I ran PBEsol calculations in Quantum ESPRESSO 7.5 for 9 crystals of space group F-43m and collected their formation energy, mean nearest-neighbour distance and density of states near the Fermi level in the table below.

```
crystal	formation energy (eV/atom)	mean nearest-neighbour distance (Å)	DOS within 0.2 eV of the Fermi level (states/eV per atom)
SrCaScIrO6	-2.4399	2.11	0.542
RbLaTiNbO6	-2.9321	2.14	0.215
KSrTaNbO6	-2.8692	2.16	0.167
CsLaTiNbO6	-2.8313	2.16	0.224
BaZrNbPbO6	-2.7212	2.20	0.315
LiMgPdSb	-0.5950	2.80	0.136
NaPtRhBi	0.0522	2.84	0.890
BaLaCd4	-0.2971	3.20	0.673
Na2InPb	-0.1174	3.26	0.621
```

Of all entries, Na2InPb comes out with the largest mean nearest-neighbour distance (3.26 Å). The smallest mean nearest-neighbour distance is that of SrCaScIrO6, at 2.11 Å. Sorting by formation energy roughly sorts by mean nearest-neighbour distance too, since higher formation energies tend to come with larger mean nearest-neighbour distances. I note SrCaScIrO6 against KSrTaNbO6 as an exception: the formation energy is -2.4399 eV/atom vs. -2.8692 eV/atom, so the formation energy of SrCaScIrO6 is higher, while its mean nearest-neighbour distance, 2.11 Å, is smaller than the 2.16 Å I get for KSrTaNbO6.